For 13 crystals that contain potassium I computed effective hole mass and volume per atom at the PBE level in VASP. The table gives the values.

```
crystal             hole mass (mₑ)  volume per atom (Å³)
K2Si2Ge2O7 (P-3m1)            2.50                  15.6
KTaO3 (R-3)                   2.31                  15.8
Cs3KBr4 (Im-3m)               1.78                  40.4
K6TaNbS16 (C2)                1.76                  27.5
RbKAu6S4 (Cm)                 1.47                  29.1
KBr (rock salt)               1.44                  37.7
KSbSe2 (P2/c)                 1.38                  34.6
K8Ag2Au2Bi3Sb (Cm)            1.17                  36.3
K2Hg3Ge2Se8 (C2)              1.05                  31.8
K3BiSbCl9 (P3m1)              0.99                  34.3
K2Na2GeSe4 (Fddd)             0.99                  31.7
KMg4AsO3 (P-6m2)              0.82                  18.1
KNbS3 (R3m)                   0.70                  24.2
```

- The effective hole mass and the volume per atom do not appear to be related in any clear way here.
- Among the entries, 3 crystals contain oxygen. Their mean volume per atom comes to 16.5 Å³, while the remaining crystals give 32.8 Å³.
- The largest value of volume per atom in this set, 40.4 Å³, is that of Cs3KBr4. The smallest, 15.6 Å³, is that of K2Si2Ge2O7.